Table of minimum direct gap and elastic constant C13 for crystals that contain chlorine

The table below lists the minimum direct gap and elastic constant C13 of 7 crystals that contain chlorine. All values were calculated with rev-vdW-DF2 in Quantum ESPRESSO 7.5.

| crystal | structure | minimum direct gap (eV) | C13 (GPa) |
|---|---|---|---|
| LiCl | I4/mmm | 5.670 | 0.30 |
| PCl3 | P6_3 | 3.853 | 6.16 |
| CdCl2 | R-3m | 3.442 | 11.00 |
| HgCl | I4/mmm | 2.938 | 16.26 |
| LaTeCl | P6_3mc | 2.316 | 33.97 |
| HgCl2 | R-3m | 1.968 | 12.25 |
| AuCl | P4_2/ncm | 1.730 | 13.77 |

The minimum direct gap is largest for LiCl (5.670 eV) and smallest for AuCl (1.730 eV). The minimum direct gap and the elastic constant C13 tend to move in opposite directions here: a larger minimum direct gap usually comes with a lower elastic constant C13. Compare HgCl with HgCl2. Although HgCl has the larger minimum direct gap (2.938 eV versus 1.968 eV), its elastic constant C13 of 16.26 GPa is higher than the 12.25 GPa of HgCl2.